Crystals that contain calcium compared by band gap, effective hole mass and volume per atom

Listed below are band gap, effective hole mass and volume per atom of 10 crystals that contain calcium. Every value was calculated with rev-vdW-DF2 using CP2K.

```
crystal           band gap (eV)  hole mass (mₑ)  volume per atom (Å³)
CaBrCl (Cmmm)               4.7           2.030                 30.65
CaCd2C3N6 (C2/m)            2.5           1.343                 13.86
SrCaCl4 (R-3m)              4.9           1.039                 26.84
SrCaBr2Cl2 (R3m)            4.3           0.928                 29.47
SrCaAsI (Pmm2)              0.6           0.859                 44.46
Ca4P2O (I4/mmm)             1.2           0.508                 21.67
Ca3Te2Se (P-6m2)            1.6           0.410                 30.36
CaSe (rock salt)            2.0           0.382                 25.90
CaAlSiH (P3m1)              0.4           0.317                 17.20
CaMg2Sb2 (P-3m1)            0.9           0.197                 29.05
```

SrCaCl4 shows the largest band gap here (4.9 eV), CaAlSiH the smallest (0.4 eV). The effective hole mass and the band gap tend to rise together: a crystal whose effective hole mass is larger usually has a larger band gap. Against the trend, the band gap of SrCaAsI (0.6 eV) is smaller than that of CaSe (2.0 eV), even though the effective hole mass of SrCaAsI is larger, 0.859 mₑ against 0.382 mₑ. Taking the 3 crystals that contain chlorine as one group, their mean band gap is 4.6 eV, against 1.3 eV for the rest. Not all of these crystals are known to exist outside calculations. Results of this kind do not show which ones can be made.